# Calculated values of density, band gap and lattice parameter c across crystals of space group I-42m that contain oxygen

What follows is a table of density, band gap and lattice parameter c for 8 crystals of space group I-42m that contain oxygen, computed with the unnamed code at the r2SCAN+rVV10 level. Unlike the other columns, the mean atomic mass is not calculated in these runs. It is derived from the formula alone.

```
crystal	density (g/cm³)	band gap (eV)	c (Å)	mean atomic mass (u)
Zr2TiSnO8	6.04	2.69	10.40	39.75
SrLaZr2O6	6.06	0.00	8.42	50.50
KHf2BiO6	8.70	2.83	8.32	70.11
KTi2BiO6	6.27	2.53	7.88	43.98
KLaTi2O6	5.21	2.35	7.84	36.97
LaGa2BiO6	8.40	2.90	7.83	58.33
Be3CdO4	4.87	3.64	7.78	25.43
KGe2BiO6	7.52	1.76	7.70	48.93
```

The band gap ranges from 0.00 eV for SrLaZr2O6 up to 3.64 eV for Be3CdO4. In this table, the lattice parameter c and the band gap show no clear relation to each other. Splitting the table into the 3 crystals that contain lanthanum and all others gives mean band gaps of 1.75 eV and 2.69 eV, respectively.

Whether every crystal in this set can be made is not something these calculations reveal, and some of the structures exist only on paper.